**Minimum direct gaps of crystals of three elements**

The following minimum direct gaps values were obtained from VASP 6.6.1 calculations with mBJ. The set comprised 9 crystals of three elements. The geometries used were taken from prior relaxations with LDA. The mean atomic mass listed was obtained from the formula of each crystal.

\begin{tabular}{lrrr}
\hline
crystal & structure & mean atomic mass (u) & minimum direct gap (eV) \\
\hline
Li2MnO3 & C2/m & 19 & 3.65 \\
Si2GeN4 & P2\_1/m & 26 & 5.29 \\
MgSiO3 & Pnma & 20 & 7.78 \\
Hf2GeN4 & P2\_1/m & 69 & 2.76 \\
Ge2SiN4 & Pm & 33 & 4.30 \\
LiGaO2 & R-3m & 27 & 6.68 \\
SrTiO3 & cubic perovskite & 37 & 3.34 \\
ZnGeN2 & R3m & 42 & 0.25 \\
LiNbO3 & R3c & 30 & 4.26 \\
\hline
\end{tabular}

Crystals with a larger minimum direct gap generally had a lower mean atomic mass. LiGaO2 and Li2MnO3 went against this trend. LiGaO2 had the larger minimum direct gap of the two (6.68 eV against 3.65 eV), yet its mean atomic mass was higher: 27 u against 19 u. The mean minimum direct gap was 5.79 eV among the 3 crystals that contain silicon and 3.49 eV among the rest.